# Lattice parameter c, mean nearest-neighbour distance and formation energy across crystals of space group P4mm that contain arsenic

For 11 crystals of space group P4mm that contain arsenic, I give the lattice parameter c, mean nearest-neighbour distance and formation energy below. These are calculated values, obtained with PBEsol as implemented in the unnamed code. The mean atomic mass is not a calculated result. It follows directly from the formula.

| crystal | c (Å) | mean atomic mass (u) | mean nearest-neighbour distance (Å) | formation energy (eV/atom) |
|---|---|---|---|---|
| SrHg2AsP | 7.024 | 118.9 | 2.7382 | -0.28 |
| Zn2Ni2BiAs | 7.204 | 88.7 | 2.5579 | -0.05 |
| SrCd2AsP | 7.086 | 83.7 | 2.7065 | -0.47 |
| Ca2In3As3 | 9.427 | 81.2 | 2.9678 | -0.46 |
| Ca2Cd3As3 | 10.084 | 80.3 | 2.9064 | -0.42 |
| Zn2Ni2SbAs | 6.869 | 74.1 | 2.5354 | -0.13 |
| SrZn2AsP | 6.909 | 64.9 | 2.5536 | -0.56 |
| Zn2Ni2AsP | 6.672 | 59.0 | 2.3491 | -0.14 |
| Li2Mg2BiAs | 7.120 | 57.7 | 2.7177 | -0.51 |
| SrMg2AsP | 6.886 | 48.4 | 2.6331 | -0.82 |
| Ca2Al3As3 | 9.250 | 48.2 | 2.8353 | -0.45 |

The lattice parameter c is largest for Ca2Cd3As3 and smallest for Zn2Ni2AsP, at 10.084 Å and 6.672 Å respectively. Where the mean nearest-neighbour distance is larger, the lattice parameter c is usually larger too. I note an exception in SrHg2AsP and Zn2Ni2BiAs. The mean nearest-neighbour distance is 2.7382 Å for SrHg2AsP and 2.5579 Å for Zn2Ni2BiAs, and the lattice parameter c is 7.024 Å and 7.204 Å, so the lattice parameter c of SrHg2AsP is smaller. Replacing one element by the next in its group does not move the lattice parameter c in a single direction: SrZn2AsP 6.909 Å, SrCd2AsP 7.086 Å, SrHg2AsP 7.024 Å.